**Computed heat capacity at 300 K and linear thermal expansion coefficient at 300 K for crystals that contain phosphorus**

The table lists the heat capacity at 300 K and linear thermal expansion coefficient at 300 K of 14 crystals that contain phosphorus, calculated with PBEsol in VASP.

| crystal | structure | isobaric heat capacity at 300 K (J/(K·mol of atoms)) | linear thermal expansion at 300 K (×10⁻⁶/K) |
|---|---|---|---|
| B2PN | Cm | 13.0 | 3.42 |
| InBPN | P3m1 | 17.7 | 4.36 |
| Al3PN2 | I-4m2 | 17.9 | 3.37 |
| Al4P3N | P-43m | 19.8 | 3.46 |
| Al3InP4 | I-42m | 21.2 | 2.88 |
| GaAlP2 | R3m | 21.4 | 4.68 |
| Al2InAs2P | I-4m2 | 22.3 | 3.96 |
| Nb2As3P | Cm | 22.8 | 6.39 |
| AlIn2Sb2P | I-4m2 | 23.3 | 4.71 |
| LaNi2P2 | I4/mmm | 23.7 | 13.97 |
| CaPd2P2 | I4/mmm | 23.9 | 13.84 |
| SrCuP | P6_3/mmc | 23.9 | 13.27 |
| Ca2PI | R-3m | 24.1 | 18.49 |
| SrAgP | P6_3/mmc | 24.2 | 14.52 |

- The highest heat capacity at 300 K in the table belongs to SrAgP (24.2 J/(K·mol of atoms)), the lowest heat capacity at 300 K to B2PN (13.0 J/(K·mol of atoms)).
- Across the table, a higher heat capacity at 300 K and a larger linear thermal expansion coefficient at 300 K generally occur together.
- Exceptions exist. One is Al3InP4, whose heat capacity at 300 K of 21.2 J/(K·mol of atoms) is higher than the 17.7 J/(K·mol of atoms) of InBPN, while its linear thermal expansion coefficient at 300 K of 2.88 ×10⁻⁶/K is smaller than the 4.36 ×10⁻⁶/K of InBPN.
- AlIn2Sb2P and LaNi2P2 have nearly the same heat capacity at 300 K, 23.3 J/(K·mol of atoms) and 23.7 J/(K·mol of atoms), but their linear thermal expansion coefficient at 300 K differs clearly, 4.71 ×10⁻⁶/K against 13.97 ×10⁻⁶/K.
- The 4 crystals that contain nitrogen have a mean heat capacity at 300 K of 17.1 J/(K·mol of atoms), the others one of 23.1 J/(K·mol of atoms).

Whether each of these crystals can actually be made is not settled by such calculations, and some are known only in theory.